## Films that contain aluminium, ionisation energy, band gap and electron affinity

Values for ionisation energy, band gap and electron affinity of 12 films that contain aluminium come from RPBE calculations run in VASP. The crystal structures used here were relaxed with PBEsol first.

```
crystal	crystal structure	film	ionisation energy (eV)	band gap (eV)	electron affinity (eV)
ScAlGaN3(010)	Imm2	4.3 Å	4.21	2.0	2.256
Al3Ga2Sb5(100)	C2	19.4 Å	4.48	0.6	3.923
AlSb(110)	zinc blende	13.1 Å	4.75	0.7	4.098
InAlN2(010)	Pmc2_1	17.3 Å	4.98	1.1	3.907
AlIn2P2N(11-20)	P3m1	5.8 Å	5.00	0.7	4.283
AlBSbAs(11-20)	R3m	3.8 Å	5.19	1.3	3.900
AlAs(110)	zinc blende	14.1 Å	5.26	0.9	4.401
Al2AsP(11-20)	R3m	9.9 Å	5.42	0.9	4.537
AlN(10-10)	wurtzite	13.5 Å	5.51	2.7	2.778
ScAlO3(11-20)	R3c	5.1 Å	6.29	3.7	2.545
Al4SiO8(001)	C2/m	14.8 Å	6.40	2.7	3.685
TaAlO4(010)	C2/c	5.0 Å	6.57	3.2	3.342
```

Where the electron affinity is larger, the band gap is mostly smaller. Al2AsP(11-20) breaks the pattern relative to Al3Ga2Sb5(100), with a larger electron affinity (4.537 eV vs 3.923 eV) but a larger band gap (0.9 eV vs 0.6 eV).

The band gap ranges from 0.6 eV for Al3Ga2Sb5(100) to 3.7 eV for ScAlO3(11-20). The 3 crystals that contain oxygen have a mean band gap of 3.2 eV, the others 1.2 eV.